**Table of outward shift of the neighbours, maximum shift of a host atom and defect formation energy for point defects in crystals that contain niobium**

Listed here are 10 point defects in crystals that contain niobium with their outward shift of the neighbours, maximum shift of a host atom and defect formation energy. The values come from calculations with SevenNet-0, run in SevenNet.

| crystal | crystal structure | defect | mean outward shift of neighbours (Å) | max. shift of a host atom (Å) | defect formation energy (eV) |
|---|---|---|---|---|---|
| Ti2TaNbRu4 | P4/mmm | Ti-on-Nb antisite, cell of 32 atoms | 0.0 | 0.038 | -1.302 |
| TiNbH4 | R-3m | H vacancy (4-fold site), cell of 23 atoms | -0.1 | 0.319 | 0.296 |
| NbCo2 | cubic Laves | Nb-on-Co antisite, cell of 24 atoms | 0.1 | 0.113 | 0.438 |
| MgTaNbO6 | P-42_1m | Nb-on-Ta antisite, cell of 36 atoms | 0.0 | 0.016 | 1.222 |
| Nb2CS | P6_3/mmc | C-on-S antisite, cell of 32 atoms | -0.3 | 0.255 | 1.378 |
| Ba2YNbO6 | Fm-3m | Y-on-Ba antisite, cell of 30 atoms | -0.1 | 0.163 | 1.441 |
| NbAlFe2 | Heusler | Nb-on-Al antisite, cell of 32 atoms | 0.0 | 0.085 | 1.746 |
| Nb2V2CN3 | Imm2 | N vacancy (next to 3 Nb and 3 V), cell of 31 atoms | 0.0 | 0.147 | 2.160 |
| Sr2NbRuO6 | I4/m | Nb-on-Sr antisite, cell of 30 atoms | -0.1 | 1.367 | 3.265 |
| ScNb2InO8 | P2 | O vacancy (next to 1 In, 1 Nb and 1 Sc), cell of 23 atoms | -0.1 | 0.928 | 4.921 |

The maximum shift of a host atom ranges from 0.016 Å for the Nb-on-Ta antisite in MgTaNbO6 to 1.367 Å for the Nb-on-Sr antisite in Sr2NbRuO6. Crystals with a larger maximum shift of a host atom tend to have a smaller outward shift of the neighbours. Against the trend, the Nb-on-Co antisite in NbCo2 combines a larger maximum shift of a host atom than the Nb-on-Ta antisite in MgTaNbO6 (0.113 Å versus 0.016 Å) with a larger outward shift of the neighbours (0.1 Å versus 0.0 Å).